Computed values of the elastic constant C11 and transverse speed of sound are given for 15 crystals of space group Fm-3m. We used SevenNet-0 within SevenNet 0.13.0.

```
crystal    C11 (GPa)  transverse speed of sound (km/s)
Li3Y              31                              2.16
RbLi2BiI6         40                              1.30
Na2LiAlF6         89                              3.28
La2VCuS6         117                              2.02
Sr2CuAsO6        156                              2.99
Ca6SnO8          171                              4.02
Ca2MgSO6         249                              4.48
Ba2TiTaO6        251                              3.31
TiRuPb2O6        259                              2.14
CoPt7            270                              1.60
TiSnPb2O6        276                              2.79
Ba2HfTaO6        282                              2.97
Ba2ZrTaO6        282                              3.18
BaCaHf2O6        326                              3.65
HfNbIr6          381                              1.77
```

HfNbIr6 has the highest elastic constant C11 in the table, at 381 GPa. Li3Y has the lowest, at 31 GPa. The transverse speed of sound and the elastic constant C11 show no clear relation in this table. The transverse speed of sound barely separates Na2LiAlF6 (3.28 km/s) from Ba2TiTaO6 (3.31 km/s). The elastic constant C11 does, with 89 GPa against 251 GPa. For the 3 crystals that contain lithium, the elastic constant C11 averages 53 GPa. For the others, it averages 252 GPa.